**Results for point defects in crystals that contain ruthenium: distance to the site's neighbours and change in volume per atom**

We calculate distance to the site's neighbours and change in volume per atom for 14 point defects in crystals that contain ruthenium with PBEsol, running the unnamed code, and list the results below.

| crystal | crystal structure | defect | mean distance to neighbours (Å) | change in volume (%) |
|---|---|---|---|---|
| Al2NiRu | Heusler | Ga-doped, cell of 32 atoms | 2.53 | 0.12 |
| AlRu | CsCl type | 3.7% As | 2.70 | 0.62 |
| BaRu2As2 | I4/mmm | Ga-doped, cell of 25 atoms | 2.46 | −0.64 |
| RuP4 | P-1 | Tc-doped, cell of 30 atoms | 2.35 | 0.33 |
| ThRu2Ge2 | I4/mmm | Sn-doped, cell of 25 atoms | 2.59 | 1.81 |
| Al2Ru | Fddd | 25% Si | 2.62 | −1.91 |
| ScRu | CsCl type | 25% Zr | 2.75 | 1.36 |
| VRu | CsCl type | W-doped, cell of 32 atoms | 2.70 | 0.98 |
| Al5Cu3Ru2 | C2/m | 10% Ge | 2.74 | 0.26 |
| HfRu | Cmmm | Ag-doped, −2% biaxial strain in the (110) plane, cell of 32 atoms | 2.97 | 0.61 |
| RuS2 | Pa-3 | I-doped, cell of 48 atoms | 2.48 | 1.62 |
| ThRu2 | I4_1/amd | 25% Ba, +1% biaxial strain in the (001) plane | 3.23 | 1.47 |
| NiRuSiGe | P2_1 | 25% Au | 2.73 | 2.97 |
| BaRu2O6 | P-31m | 5.56% Cl | 2.42 | 2.70 |

We find no clear link between the change in volume per atom and the distance to the site's neighbours for these crystals.